The lattice parameter a and density given here for 7 crystals of space group Pmm2 that contain silicon were obtained by calculation, using PBEsol as implemented in ABINIT.

| crystal | a (Å) | density (g/cm³) |
|---|---|---|
| Si2GeSn | 4.0545 | 4.3 |
| NaLiCdSiO4 | 2.8702 | 4.5 |
| Na2CdSiO4 | 2.8209 | 4.8 |
| Li2CdSiO4 | 2.8291 | 4.9 |
| SnGeSiC | 3.2335 | 5.4 |
| Ti3WSi4 | 2.9725 | 6.3 |
| TaSiSnC | 2.9541 | 8.5 |

Of all crystals in the table, Si2GeSn has the largest lattice parameter a (4.0545 Å) and Na2CdSiO4 the smallest (2.8209 Å). There is no clear connection between the density and the lattice parameter a among these crystals. Among the crystals, 3 contain tin. Their mean lattice parameter a is 3.4140 Å, compared with 2.8732 Å for the others.